Computed c-axis Drude plasma energy, lattice parameter c and product of resistivity and mean free path for crystals of space group I4/m

We calculated the c-axis Drude plasma energy, lattice parameter c and product of resistivity and mean free path of 6 crystals of space group I4/m with r2SCAN in the unnamed code. The results are collected in the table. The mean atomic mass is derived from the composition and does not depend on the calculations.

```
crystal  c-axis Drude plasma energy (eV)  mean atomic mass (u)   c (Å)  resistivity × mean free path (×10⁻¹⁶ Ω m²)
Pt4Mo                              4.053                175.25  3.9047                                        12.1
Cu4Mo                              3.413                 70.03  3.8788                                        13.6
Ni4Mo                              3.799                 66.14  3.5212                                        10.9
Al4Ag                             10.277                 43.16  4.0282                                         7.5
Al4Cu                             10.706                 34.29  3.9269                                         6.9
Al4Co                              6.255                 33.37  3.7700                                        14.8
```

Al4Cu shows the highest c-axis Drude plasma energy in the table, 10.706 eV, while Cu4Mo shows the lowest, 3.413 eV. In general, the c-axis Drude plasma energy is lower where the mean atomic mass is higher. Pt4Mo and Cu4Mo run against this tendency. The mean atomic mass is 175.25 u for Pt4Mo and 70.03 u for Cu4Mo, but the c-axis Drude plasma energy of Pt4Mo, 4.053 eV, is higher than that of Cu4Mo, 3.413 eV.